Table 1 gives calculated values of change in volume per atom, maximum gap near the Fermi level and substitution energy for 12 point defects in crystals that contain cadmium. The calculations used PBEsol and were run in the unnamed plane-wave code.

| crystal | crystal structure | defect | change in volume (%) | max. gap near the Fermi level (eV) | substitution energy (eV) |
|---|---|---|---|---|---|
| Mg2ZnCdO4 | P4/mmm | Cl-doped, cell of 32 atoms | 5.78 | 0.219 | 3.9 |
| Mg2Zn3CdO6 | Cm | La-doped, cell of 36 atoms | 4.19 | 1.040 | -0.4 |
| CdSiN2 | Pna2_1 | P-doped, cell of 32 atoms | 4.16 | 1.092 | 2.2 |
| CdCu2SiS4 | Pmn2_1 | Cl-doped, cell of 32 atoms | 3.08 | 0.876 | 1.6 |
| CdSnO3 | R-3 | S-doped, cell of 40 atoms | 2.68 | 0.725 | 2.6 |
| Cd8Se3S5 | P3m1 | Br-doped, cell of 48 atoms | 1.66 | 0.518 | 0.6 |
| Zn3CdSe4 | P-43m | In-doped, cell of 32 atoms | 1.57 | 0.845 | 1.1 |
| MgZnCdO3 | P3m1 | N-doped, cell of 36 atoms | 0.14 | 0.263 | 4.8 |
| Mg2Cd3Se5 | I-4m2 | As-doped, cell of 50 atoms | -0.05 | 1.015 | 2.2 |
| CdCu2GeSe4 | I-42m | Al-doped, cell of 32 atoms | -0.30 | 0.256 | -1.3 |
| Zn4CdTe4Se | Imm2 | Ag-doped, cell of 50 atoms | -0.56 | 1.008 | 1.2 |
| CdTe | wurtzite | Zn-doped, cell of 36 atoms | -1.11 | 0.705 | 0.0 |

At 1.092 eV, the maximum gap near the Fermi level of P-doped CdSiN2 is the largest in the set. At 0.219 eV, that of Cl-doped Mg2ZnCdO4 is the smallest. Knowing the change in volume per atom of a crystal in this table says little about its maximum gap near the Fermi level.

Each defect is taken as neutral. Its energy is defined for atoms exchanged with the pure elements.